**Volume per atom, longitudinal speed of sound, Debye temperature and bulk modulus across a set of crystals of space group I-4**

For 14 crystals of space group I-4, the volume per atom, longitudinal speed of sound, Debye temperature and bulk modulus were calculated with MACE-MPA-0 using MACE, and the results are collected in the following table.

| crystal | volume per atom (Å³) | longitudinal speed of sound (km/s) | elastic Debye temperature (K) | bulk modulus (GPa) |
|---|---|---|---|---|
| TiAlAgTe4 | 33.967 | 2.285 | 124 | 16 |
| Ag2ReTcO8 | 15.282 | 2.607 | 157 | 28 |
| NaGa2AgSe4 | 26.688 | 3.393 | 176 | 38 |
| Be2GeSnBi4 | 29.585 | 2.845 | 142 | 43 |
| BeCd4Se5 | 26.948 | 3.593 | 200 | 45 |
| ZnAg2SiSe4 | 24.927 | 3.595 | 186 | 49 |
| Ga4InSb4P | 28.696 | 3.978 | 239 | 49 |
| BeCdSnPbAs4 | 26.429 | 3.719 | 206 | 55 |
| Ba2WTeO8 | 17.749 | 4.031 | 268 | 58 |
| Be2GeSnSb4 | 27.243 | 4.154 | 239 | 59 |
| Be2GeSnAs4 | 21.468 | 4.778 | 321 | 65 |
| Sc2AlGaN4 | 12.816 | 7.186 | 503 | 138 |
| SiGe5N8 | 11.431 | 7.761 | 629 | 187 |
| ScTaGe2O8 | 10.340 | 6.768 | 525 | 201 |

At 201 GPa, the bulk modulus of ScTaGe2O8 is highest among these crystals, and at 16 GPa, that of TiAlAgTe4 is lowest. In these crystals, a higher longitudinal speed of sound generally goes along with a higher bulk modulus. A counterexample is provided by NaGa2AgSe4, whose longitudinal speed of sound of 3.393 km/s is higher than the 2.845 km/s of Be2GeSnBi4, while its bulk modulus of 38 GPa is lower than that of Be2GeSnBi4, which is 43 GPa. The 5 crystals that contain germanium have a mean bulk modulus of 111 GPa, while the mean for the remaining crystals is 53 GPa. For Be2GeSnAs4 65 GPa, Be2GeSnSb4 59 GPa, Be2GeSnBi4 43 GPa, each step down the group of the varying element lowers the bulk modulus.